Listed below are the mean nearest-neighbour distance, density and formation energy of 8 crystals that contain tellurium. All values were calculated with PBE in VASP. Volumes from PBE are typically slightly larger than measured ones, which makes the densities slightly too low.

```
crystal	structure	mean nearest-neighbour distance (Å)	density (g/cm³)	formation energy (eV/atom)
W5Te8	P-3m1	2.7293	10.1	0.398
Ge3TeSeS	Imm2	2.6561	5.2	-0.141
Mn2CdTe3	P-3m1	2.9220	6.5	-0.163
Na4Te6CO	P-62m	2.4935	4.1	-0.197
Zn3CdTe2SeS	Pmm2	2.5203	5.2	-0.547
YbPbTe2	R-3m	3.2154	7.8	-1.018
Sc2TeO2	I4/mmm	2.3472	5.0	-2.738
Y4TeSeO4	Cmmm	2.4669	5.6	-3.027
```

Of all entries, YbPbTe2 has the largest mean nearest-neighbour distance and Sc2TeO2 the smallest mean nearest-neighbour distance, with 3.2154 Å and 2.3472 Å. In general, the mean nearest-neighbour distance is larger for crystals whose density is higher. Y4TeSeO4 runs against this tendency: its density is higher than that of Ge3TeSeS (5.6 g/cm³ vs. 5.2 g/cm³), but its mean nearest-neighbour distance is smaller (2.4669 Å vs. 2.6561 Å).